**Comparison of crystals of three elements by band gap, effective electron mass and volume per atom**

We calculated the band gap, effective electron mass and volume per atom of 11 crystals of three elements with r2SCAN in VASP and list the results below. The mean atomic mass requires no calculation, since the formula alone fixes it.

```
crystal   structure  mean atomic mass (u)  band gap (eV)  electron mass (mₑ)  volume per atom (Å³)
Ge2PbTe3       Immm                   123           0.56                0.08                  29.4
NaMgBi       P4/nmm                    85           0.77                0.07                  28.6
SrHfS3         P4mm                    72           1.05                0.27                  24.6
BaPdS2         Imma                    77           0.45                0.41                  22.5
BaSb2O6       P-31m                    53           3.73                0.43                  15.8
NaCu7O4        C2/m                    44           1.07                1.33                  13.6
HfSi2C3      P6_3mc                    45           1.26                0.69                  12.1
SrTiO3         Imma                    37           2.30                0.62                  12.0
Li3AgF4       Pm-3m                    26           1.43                0.59                  11.3
Al5GaN6      P4/mmm                    24           3.37                0.54                   8.4
B4PN3         P-43m                    15           2.14                0.35                   7.3
```

No crystal in the table exceeds BaSb2O6 in band gap, at 3.73 eV, and none falls below BaPdS2, at 0.45 eV. Crystals with a larger band gap tend to have a lower mean atomic mass.

One departure from this trend concerns BaSb2O6 and Li3AgF4. Although the band gap of BaSb2O6 is larger (3.73 eV versus 1.43 eV), its mean atomic mass is higher (53 u versus 26 u). Averaged over the 3 crystals that contain oxygen, the band gap is 2.37 eV, against 1.38 eV for the rest.